# Calculated effective hole mass, maximum zone-centre phonon frequency without LO shift and Poisson's ratio for crystals of space group R-3

For 13 crystals of space group R-3, the table gives the effective hole mass, maximum zone-centre phonon frequency without LO shift and Poisson's ratio calculated with PBEsol in VASP 6.6.1.

| crystal | hole mass (mₑ) | max. phonon at Γ, no LO shift (cm⁻¹) | Poisson's ratio |
|---|---|---|---|
| La2ZrPbO6 | 0.872 | 637.90 | 0.2966 |
| ScAlBi2O6 | 1.305 | 687.76 | 0.2451 |
| TeSeO6 | 2.234 | 741.38 | 0.1241 |
| MgSiS3 | 0.666 | 461.94 | 0.2756 |
| ScAlGa2O6 | 2.371 | 683.42 | 0.2673 |
| ScInO3 | 2.378 | 615.64 | 0.3202 |
| Al6TeO12 | 1.101 | 785.50 | 0.2767 |
| La2MgSiO6 | 1.758 | 758.74 | 0.3505 |
| La2SnPbO6 | 1.737 | 588.54 | 0.3078 |
| ZnCdC2O6 | 1.698 | 1395.15 | 0.3325 |
| ZnGeO3 | 2.107 | 675.91 | 0.3629 |
| Li2NbVO6 | 0.692 | 866.03 | 0.2197 |
| CaSnB2O6 | 2.440 | 1222.11 | 0.2904 |

With 2.440 mₑ, CaSnB2O6 has the largest effective hole mass listed, while MgSiS3 has the smallest at 0.666 mₑ. Across the table, knowing the effective hole mass of a crystal says little about its Poisson's ratio. It remains open from these calculations whether each crystal can be made. Several of them exist only on paper.